Calculated maximum zone-centre phonon frequency without LO shift and density of crystals of four elements

Calculations with PBEsol, carried out in the unnamed plane-wave code, provide the maximum zone-centre phonon frequency without LO shift and density of the 9 crystals of four elements listed below.

| crystal | structure | max. phonon at Γ, no LO shift (cm⁻¹) | density (g/cm³) |
|---|---|---|---|
| MgSc2ZrO6 | P4/mmm | 760 | 4.1 |
| KLaTi2O6 | I-42m | 801 | 5.2 |
| Sr2TiRuO6 | P4/mmm | 735 | 5.9 |
| Zn5HgTe5S | P3m1 | 308 | 6.0 |
| HfSi3CN3 | P4mm | 860 | 7.0 |
| Ba3ZrPb2O9 | P4/mmm | 672 | 7.7 |
| MgCdPb2N4 | I-4 | 533 | 7.9 |
| TaAlMoC | P-6m2 | 671 | 9.6 |
| InAu2SnSb | P3m1 | 141 | 10.4 |

The data indicate that density and maximum zone-centre phonon frequency without LO shift tend to move in opposite directions. A higher density is mostly accompanied by a lower maximum zone-centre phonon frequency without LO shift. This does not hold for HfSi3CN3 and MgSc2ZrO6. The density is 7.0 g/cm³ for HfSi3CN3 and 4.1 g/cm³ for MgSc2ZrO6, whereas the maximum zone-centre phonon frequency without LO shift is 860 cm⁻¹ for HfSi3CN3 and 760 cm⁻¹ for MgSc2ZrO6, so that the maximum zone-centre phonon frequency without LO shift of HfSi3CN3 is higher. The results for Ba3ZrPb2O9 and Zn5HgTe5S do not follow the tendency either. Ba3ZrPb2O9 shows the higher density of the two (7.7 g/cm³ compared with 6.0 g/cm³), whereas its maximum zone-centre phonon frequency without LO shift, at 672 cm⁻¹, is higher than the value of 308 cm⁻¹ obtained for Zn5HgTe5S. Separating the 4 crystals that contain oxygen from the rest gives mean densities of 5.7 g/cm³ and 8.2 g/cm³, respectively. The density ranges from 4.1 g/cm³ for MgSc2ZrO6 to 10.4 g/cm³ for InAu2SnSb. The density is nearly the same for Sr2TiRuO6 and Zn5HgTe5S (5.9 g/cm³ and 6.0 g/cm³), but their maximum zone-centre phonon frequencies without LO shift differ clearly, at 735 cm⁻¹ and 308 cm⁻¹.

Not every crystal considered here is necessarily one that can be made. Calculations of this kind do not decide that, and some of the crystals exist only on paper.